Below are calculated values of lattice parameters a for 7 crystals with the rock-salt structure. The calculations used PBE in VASP 6.6.1. Mean atomic masses are taken from the formulas.

```json
[
  {"crystal": "LaBi", "mean atomic mass (u)": 173.9, "a (Å)": 6.656},
  {"crystal": "LaSb", "mean atomic mass (u)": 130.3, "a (Å)": 6.550},
  {"crystal": "WS", "mean atomic mass (u)": 108.0, "a (Å)": 4.957},
  {"crystal": "LaAs", "mean atomic mass (u)": 106.9, "a (Å)": 6.193},
  {"crystal": "LiSm", "mean atomic mass (u)": 78.7, "a (Å)": 6.193},
  {"crystal": "CoSi", "mean atomic mass (u)": 43.5, "a (Å)": 4.663},
  {"crystal": "VN", "mean atomic mass (u)": 32.5, "a (Å)": 4.119}
]
```

Sorting by mean atomic mass roughly sorts by lattice parameter a in the same direction. The match is not exact. WS and LiSm do not fit the tendency. The mean atomic mass is 108.0 u for WS and 78.7 u for LiSm. The lattice parameter a is 4.957 Å for WS and 6.193 Å for LiSm, so the lattice parameter a of WS is smaller. Averaged over the 3 crystals that contain lanthanum, the lattice parameter a is 6.466 Å. Averaged over all others, it is 4.983 Å.